# Calculated surface energy and density of states near the Fermi level of films that contain tungsten

The 13 films that contain tungsten in the table below are compared by their surface energy and density of states near the Fermi level, which were computed with Quantum ESPRESSO at the PBEsol level.

| crystal | crystal structure | film | surface energy (J/m²) | DOS within 0.2 eV of the Fermi level (states/eV per atom) |
|---|---|---|---|---|
| WMoSi2Ge2(110) | C2/m | 9.0 Å | 2.078 | 0.49 |
| WP(11-20) | WC type | 6.4 Å | 2.599 | 0.60 |
| WMo2(110) | I4/mmm | 4.4 Å | 3.157 | 0.97 |
| CuW(100) | P4/nmm | 6.4 Å | 2.721 | 0.60 |
| W3Si4Ge2(010) | Fmm2 | 20.6 Å | 2.183 | 0.40 |
| Ga5W2(100) | P4/mbm | 13.6 Å | 1.725 | 0.54 |
| WMoSi2(10-10) | P-3m1 | 10.7 Å | 2.351 | 0.58 |
| W4Mo(0001) | R-3m | 4.5 Å | 3.845 | 0.70 |
| WMo(110) | Cmme | 9.0 Å | 3.518 | 0.82 |
| TiNi4W(100) | C2/m | 11.6 Å | 2.912 | 0.91 |
| WMoGe4(110) | Cmme | 8.1 Å | 1.991 | 0.52 |
| WMo3(010) | Immm | 4.4 Å | 3.127 | 1.08 |
| W5Mo2(110) | C2/m | 12.9 Å | 3.702 | 0.69 |

In most cases, the crystals with a higher density of states near the Fermi level are also the ones whose surface energy is higher, so the two properties tend to rise together. When WMo3(010) and W4Mo(0001) are compared, the tendency is reversed: WMo3(010) has the higher density of states near the Fermi level, 1.08 states/eV per atom against 0.70 states/eV per atom, yet its surface energy is lower, 3.127 J/m² against 3.845 J/m². Taking only the 3 crystals that contain germanium, the mean density of states near the Fermi level is 0.47 states/eV per atom, while for the remaining crystals it is 0.75 states/eV per atom. The density of states near the Fermi level ranges from 0.40 states/eV per atom for W3Si4Ge2(010), which has the lowest density of states near the Fermi level, up to 1.08 states/eV per atom for WMo3(010), which has the highest density of states near the Fermi level.